We calculated the densities of states near the Fermi level of 9 crystals of four elements with PBE+SOC. The runs were done in GPAW. The table shows the results. The crystal structures were relaxed beforehand with a different method, PBE. Note on the mean atomic mass: it is taken from the formula. It was not calculated.

\begin{tabular}{lrr}
\hline
crystal & mean atomic mass (u) & DOS within 0.2 eV of the Fermi level (states/eV per atom) \\
\hline
Ti2V2Si3Ge (Pm) & 44 & 0.72 \\
TiVMoN3 (P3m1) & 39 & 0.54 \\
LuNi2B2C (I4/mmm) & 54 & 0.51 \\
CaLiAlAs2 (Pmmm) & 45 & 0.45 \\
ZrTi2VC4 (Pmmm) & 36 & 0.32 \\
LiGa2AgSi2 (P-3m1) & 52 & 0.21 \\
Si2Ge2SnC (Cm) & 55 & 0.17 \\
GaInSbP (R3m) & 84 & 0.13 \\
TaWCN (Pmm2) & 98 & 0.10 \\
\hline
\end{tabular}

- Crystals with a higher mean atomic mass mostly have a lower density of states near the Fermi level.
- One exception is Ti2V2Si3Ge. It has a higher mean atomic mass than ZrTi2VC4 (44 u against 36 u), but a higher density of states near the Fermi level (0.72 states/eV per atom against 0.32 states/eV per atom).
- The mean atomic mass of LuNi2B2C is 54 u, that of Si2Ge2SnC is 55 u. These are almost equal. The density of states near the Fermi level, however, is 0.51 states/eV per atom for LuNi2B2C and 0.17 states/eV per atom for Si2Ge2SnC.
- The mean density of states near the Fermi level is 0.53 states/eV per atom for the crystals that contain vanadium. There are 3 of them. The mean for all other crystals is 0.26 states/eV per atom.
- The density of states near the Fermi level is highest for Ti2V2Si3Ge (0.72 states/eV per atom) and lowest for TaWCN (0.10 states/eV per atom).

The results say nothing about whether each crystal can be made. Some of them exist only on paper.